# Calculated elastic constant C13 and density for crystals of four elements

Listed here are 15 crystals of four elements with their elastic constant C13 and density, as calculated with SevenNet-l3i5 in SevenNet. Mean atomic masses are taken from the formula of each crystal. They are not calculated results.

| crystal | C13 (GPa) | density (g/cm³) | mean atomic mass (u) |
|---|---|---|---|
| SrTiAl2O6 (P4/mmm) | 120.3 | 4.740 | 28.54 |
| LiNb4O5F (P4/mmm) | 70.2 | 5.426 | 43.41 |
| Sr3HfTi2O9 (P-3m1) | 103.4 | 5.848 | 45.41 |
| AlInCu2S4 (P-3m1) | 52.6 | 3.902 | 49.64 |
| Na2AlBSe4 (I-4) | 30.5 | 3.451 | 49.96 |
| CaMg2HgS4 (R3m) | 46.4 | 4.260 | 52.19 |
| Mn3Ni3GeP2 (P-6) | 136.7 | 7.393 | 52.83 |
| ZrHf2TiS8 (P-42m) | 65.8 | 5.136 | 62.71 |
| TaVSiC (R3m) | 180.2 | 8.931 | 68.00 |
| NbRuPb2O6 (P4/mmm) | 103.6 | 8.726 | 70.44 |
| ZrHfFe2Si2 (P-62m) | 165.7 | 8.223 | 72.93 |
| CsLaIrO4 (I4mm) | 86.6 | 8.087 | 75.43 |
| AlNiCuIr (R3m) | 113.0 | 11.237 | 85.36 |
| Fe3NiPtRu (P4mm) | 199.0 | 11.374 | 87.06 |
| MnFeNi3Pt3 (P-4m2) | 216.2 | 14.280 | 109.01 |

I find the highest elastic constant C13 for MnFeNi3Pt3 and the lowest for Na2AlBSe4, at 216.2 GPa and 30.5 GPa respectively. A higher density mostly goes with a higher elastic constant C13 in this table.

The elastic constant C13 of CsLaIrO4 is lower than that of SrTiAl2O6 (86.6 GPa against 120.3 GPa), even though CsLaIrO4 has the higher density (8.087 g/cm³ against 4.740 g/cm³). NbRuPb2O6 and Mn3Ni3GeP2 depart from the tendency as well. Although NbRuPb2O6 has the higher density of the two (8.726 g/cm³ versus 7.393 g/cm³), its elastic constant C13 (103.6 GPa) is lower than that of Mn3Ni3GeP2 (136.7 GPa). A near match in density (8.223 g/cm³ for ZrHfFe2Si2, 8.087 g/cm³ for CsLaIrO4) does not bring a match in elastic constant C13, which is 165.7 GPa and 86.6 GPa respectively. Among the crystals that contain iron, 3 in all, the elastic constant C13 averages 193.6 GPa. The remaining crystals average 92.4 GPa.

Whether all of these crystals can actually be made is not something such calculations reveal, and some exist only on paper.